# Crystals that contain boron and their calculated density of states near the Fermi level, density, band gap and mean nearest-neighbour distance

Here are 8 crystals that contain boron with their density of states near the Fermi level, density, band gap and mean nearest-neighbour distance. Every value comes from a PW91 calculation in VASP.

```json
[
  {"crystal": "LaB2", "structure": "I4/mmm", "DOS within 0.2 eV of the Fermi level (states/eV per atom)": 0.6, "density (g/cm³)": 4.682, "band gap (eV)": 0.00, "mean nearest-neighbour distance (Å)": 1.9314},
  {"crystal": "NiB", "structure": "Cmcm", "DOS within 0.2 eV of the Fermi level (states/eV per atom)": 0.3, "density (g/cm³)": 7.102, "band gap (eV)": 0.00, "mean nearest-neighbour distance (Å)": 1.9463},
  {"crystal": "MgB2", "structure": "P6/mmm", "DOS within 0.2 eV of the Fermi level (states/eV per atom)": 0.2, "density (g/cm³)": 2.648, "band gap (eV)": 0.00, "mean nearest-neighbour distance (Å)": 2.0166},
  {"crystal": "ScB2", "structure": "P6/mmm", "DOS within 0.2 eV of the Fermi level (states/eV per atom)": 0.3, "density (g/cm³)": 3.660, "band gap (eV)": 0.00, "mean nearest-neighbour distance (Å)": 2.0538},
  {"crystal": "NbVBC", "structure": "R3m", "DOS within 0.2 eV of the Fermi level (states/eV per atom)": 0.5, "density (g/cm³)": 6.462, "band gap (eV)": 0.00, "mean nearest-neighbour distance (Å)": 2.1674},
  {"crystal": "LiPt3B", "structure": "P6/mmm", "DOS within 0.2 eV of the Fermi level (states/eV per atom)": 0.3, "density (g/cm³)": 13.631, "band gap (eV)": 0.00, "mean nearest-neighbour distance (Å)": 2.2752},
  {"crystal": "AgPt3B", "structure": "P6/mmm", "DOS within 0.2 eV of the Fermi level (states/eV per atom)": 0.4, "density (g/cm³)": 15.564, "band gap (eV)": 0.00, "mean nearest-neighbour distance (Å)": 2.2831},
  {"crystal": "NaPt3B", "structure": "P6/mmm", "DOS within 0.2 eV of the Fermi level (states/eV per atom)": 0.3, "density (g/cm³)": 13.499, "band gap (eV)": 0.00, "mean nearest-neighbour distance (Å)": 2.2917}
]
```

Sort by density and the mean nearest-neighbour distance mostly climbs along, though a few crystals step out of line. LaB2 breaks this: its density is higher than that of MgB2, 4.682 g/cm³ against 2.648 g/cm³, yet its mean nearest-neighbour distance is smaller, 1.9314 Å against 2.0166 Å. The largest mean nearest-neighbour distance belongs to NaPt3B, at 2.2917 Å, and the smallest mean nearest-neighbour distance to LaB2, at 1.9314 Å.